Calculated band gap, ionisation energy and electron affinity for films that contain indium

The band gap, ionisation energy and electron affinity of 7 films that contain indium were computed in GPAW 26.7.0 at the PBE0@PBE level and are listed here. Before these calculations, all structures had been relaxed with r2SCAN.

```
crystal         crystal structure    film  band gap (eV)  ionisation energy (eV)  electron affinity (eV)
InHO2(100)                 Pmn2_1   6.7 Å          4.074                     8.4                     4.3
AlGaInN3(100)                P2_1   9.8 Å          3.175                     6.6                     3.4
AlGa4InN6(010)                 Cm   4.9 Å          3.130                     6.9                     3.8
InAlSb2(11-20)               P3m1   4.5 Å          2.729                     5.9                     3.2
GaInP2(11-20)                 R3m   8.0 Å          2.694                     6.0                     3.4
AlGaIn4N6(010)                 Cm  15.3 Å          2.290                     6.3                     4.0
Al2GaInN4(100)                I-4  11.3 Å          2.093                     5.9                     3.9
```

In most pairs, the crystal with the larger band gap also has the higher ionisation energy. The tendency fails for InAlSb2(11-20) and AlGaIn4N6(010). Although InAlSb2(11-20) has the larger band gap, 2.729 eV against 2.290 eV, its ionisation energy of 5.9 eV is lower than the 6.3 eV of AlGaIn4N6(010).